Worked example: band gap, volume per atom and lattice parameter c of crystals with the wurtzite structure

We look at 8 crystals with the wurtzite structure. The table gives their band gap, volume per atom and lattice parameter c. The values were calculated in SIESTA 5.4.2 with PBEsol+D3.

| crystal | band gap (eV) | volume per atom (Å³) | c (Å) |
|---|---|---|---|
| AlN | 4.324 | 10.410 | 4.983 |
| SiC | 2.126 | 10.418 | 5.061 |
| CdO | 0.000 | 16.138 | 5.550 |
| BeTe | 2.756 | 21.529 | 6.471 |
| ZnSe | 1.536 | 22.398 | 6.522 |
| AlAs | 1.720 | 22.944 | 6.597 |
| AgI | 1.540 | 32.275 | 7.178 |
| HgTe | 0.000 | 33.855 | 7.418 |

Check the order. Every crystal has the same place in the ranking by volume per atom as in the ranking by lattice parameter c. Of all the crystals, HgTe has the largest lattice parameter c. It is 7.418 Å. At the other end stands AlN, with 4.983 Å.